### The change in volume per atom, substitution energy, density of states near the Fermi level and distance to the site's neighbours of point defects in crystals that contain carbon from calculations

We use VASP 6.6.1 with r2SCAN to calculate the change in volume per atom, substitution energy, density of states near the Fermi level and distance to the site's neighbours of 9 point defects in crystals that contain carbon. The table shows the results.

| crystal | crystal structure | defect | change in volume (%) | substitution energy (eV) | DOS within 0.4 eV of the Fermi level (states/eV per atom) | mean distance to neighbours (Å) |
|---|---|---|---|---|---|---|
| Si2GeC | P3m1 | Bi-doped, cell of 36 atoms | 2.4 | 2.979 | 0.2 | 2.53 |
| Hf2Ti2CN3 | P4/mmm | S-doped, cell of 32 atoms | 3.0 | 0.475 | 0.4 | 2.42 |
| Si3C | P3m1 | P-doped, cell of 32 atoms | 4.3 | −0.243 | 0.1 | 2.31 |
| NbWC | P4/nmm | Zr-doped, cell of 24 atoms | 1.1 | −0.921 | 0.4 | 2.30 |
| Hf4CN3 | R-3m | B-doped, cell of 32 atoms | 1.3 | 2.331 | 0.2 | 2.29 |
| HfTi3C3N | R3m | Zr-doped, cell of 32 atoms | 0.3 | 0.334 | 0.2 | 2.25 |
| GeC | rock salt | B-doped, cell of 32 atoms | 1.3 | −0.108 | 0.3 | 2.23 |
| Ta4NbC5 | C2/m | Ti-doped, cell of 30 atoms | −0.5 | −1.031 | 0.3 | 2.22 |
| TiTa3Al2C2 | P3m1 | N-doped, cell of 32 atoms | −0.4 | −0.455 | 0.3 | 2.18 |

The distance to the site's neighbours and the change in volume per atom mostly rise together: a larger distance to the site's neighbours usually comes with a larger change in volume per atom. The trend breaks for Bi-doped Si2GeC and P-doped Si3C. Although the distance to the site's neighbours of Bi-doped Si2GeC is larger (2.53 Å, compared with 2.31 Å for P-doped Si3C), the change in volume per atom of Bi-doped Si2GeC is smaller (2.4 %, compared with 4.3 %). With a distance to the site's neighbours of 2.31 Å for P-doped Si3C and 2.30 Å for Zr-doped NbWC, the two crystals are almost equal in this respect, yet the change in volume per atom is 4.3 % for P-doped Si3C and 1.1 % for Zr-doped NbWC. I treat the defects as neutral and give their energies for atoms exchanged with the pure elements.